Listed here are 11 crystals of space group Pmc2_1 that contain sulfur together with their volume per atom, band gap and lattice parameter c, each calculated with PBE+D3(BJ) in VASP 6.6.1.

| crystal | volume per atom (Å³) | band gap (eV) | c (Å) |
|---|---|---|---|
| Sn2TeS3 | 25.04 | 0.000 | 12.282 |
| Sn2SeS3 | 23.44 | 0.717 | 11.819 |
| Mo2SeS3 | 17.90 | 0.729 | 12.274 |
| W2TeS3 | 19.24 | 0.758 | 12.805 |
| W2Se3S | 19.28 | 0.845 | 12.671 |
| W2SeS3 | 18.05 | 0.847 | 12.339 |
| Sb4Se3S3 | 24.65 | 0.860 | 11.329 |
| SbAsS2I2 | 27.71 | 1.278 | 8.398 |
| Sb2SeSI2 | 29.82 | 1.300 | 8.550 |
| BiAsS2I2 | 28.35 | 1.409 | 8.453 |
| BiSbS2I2 | 29.34 | 1.592 | 8.449 |

The volume per atom ranges from 17.90 Å³ for Mo2SeS3 to 29.82 Å³ for Sb2SeSI2. In most cases, a crystal with a larger lattice parameter c has a smaller volume per atom. Comparing W2Se3S with Mo2SeS3 gives a counterexample. The lattice parameter c is larger for W2Se3S (12.671 Å against 12.274 Å), while the volume per atom is larger (19.28 Å³ against 17.90 Å³). Of the crystals in the table, 4 contain iodine. Their mean volume per atom is 28.80 Å³, while that of the other crystals is 21.09 Å³.